# Density and mean nearest-neighbour distance of crystals of space group P-6m2 that contain oxygen

Here we have 9 crystals of space group P-6m2 that contain oxygen, and the table gives their density and mean nearest-neighbour distance as we calculate them with r2SCAN in VASP.

<table>
<tr><th>crystal</th><th>density (g/cm³)</th><th>mean nearest-neighbour distance (Å)</th></tr>
<tr><td>Ga2InCuO4</td><td>6.70</td><td>1.9768</td></tr>
<tr><td>In2CdGeO6</td><td>6.46</td><td>1.9912</td></tr>
<tr><td>Mg5ZnO6</td><td>3.56</td><td>2.0076</td></tr>
<tr><td>KSrGeO3F</td><td>3.30</td><td>2.0305</td></tr>
<tr><td>Mg5CdO6</td><td>3.83</td><td>2.0563</td></tr>
<tr><td>Mg5HgO6</td><td>4.68</td><td>2.0580</td></tr>
<tr><td>LaAlO3</td><td>4.31</td><td>2.0872</td></tr>
<tr><td>LaScO3</td><td>4.12</td><td>2.2252</td></tr>
<tr><td>In4SeSO4</td><td>6.86</td><td>2.3193</td></tr>
</table>

If we plot density against mean nearest-neighbour distance for these crystals, we get no clear pattern. If we split the table, the 3 crystals that contain indium average 6.67 g/cm³ in density, while the rest average 3.97 g/cm³. Of all these crystals, KSrGeO3F shows the lowest density at 3.30 g/cm³, while In4SeSO4 reaches 6.86 g/cm³, the highest density here.